Using SIESTA 5.4.2 at the RPBE level, we obtained the mean nearest-neighbour distance and band gap of 19 crystals that contain selenium, as listed below. Only the mean atomic mass is derived from the formula, not from the calculations.

| crystal | mean nearest-neighbour distance (Å) | band gap (eV) | mean atomic mass (u) |
|---|---|---|---|
| SnPb4Se5 (I4/mmm) | 3.131 | 0.425 | 134.24 |
| SnSe (rock salt) | 3.091 | 0.000 | 98.84 |
| Pb2SeS (R-3m) | 3.083 | 0.728 | 131.36 |
| Cd3Pb3Te3Se2S (Cm) | 2.994 | 0.346 | 127.64 |
| Mg2PbSe3 (P-3m1) | 2.878 | 1.245 | 82.12 |
| Cd2Hg2Te3Se (Cm) | 2.833 | 0.000 | 135.97 |
| Mg2GeSe3 (P-3m1) | 2.825 | 1.149 | 59.69 |
| Mg2CdSe3 (P-3m1) | 2.823 | 1.011 | 66.32 |
| ZnCd3Sn2Se5S (P3m1) | 2.723 | 0.564 | 88.91 |
| Hg5TeSe2S2 (R3m) | 2.712 | 0.000 | 135.26 |
| Pd6Bi3SbSe4 (Cm) | 2.625 | 0.000 | 121.65 |
| ZnSe (zinc blende) | 2.516 | 1.380 | 72.18 |
| ZnCdSeS (R3m) | 2.464 | 1.284 | 72.21 |
| Mg2Zn2SeS3 (Pm) | 2.445 | 2.158 | 44.32 |
| Cd3SeC (Pmmm) | 2.433 | 0.000 | 85.64 |
| Zn2SeS (P-4m2) | 2.432 | 1.717 | 60.45 |
| Zn3Be3Se5S (P3m1) | 2.319 | 2.138 | 54.17 |
| CdSeO4 (Cmcm) | 1.831 | 1.392 | 42.56 |
| MgSeO4 (Cmcm) | 1.784 | 2.221 | 27.88 |

Across the table, mean atomic mass and band gap broadly move in opposite directions. Exceptions do occur. Pb2SeS has a higher mean atomic mass than Cd3SeC (131.36 u against 85.64 u), yet its band gap is larger (0.728 eV against 0.000 eV). Separating the 3 crystals that contain tellurium from the rest gives mean band gaps of 0.115 eV and 1.088 eV, respectively. Band gaps calculated with RPBE are usually smaller than measured ones. Whether each of these crystals can actually be made is not established by such calculations. Some are known only on paper.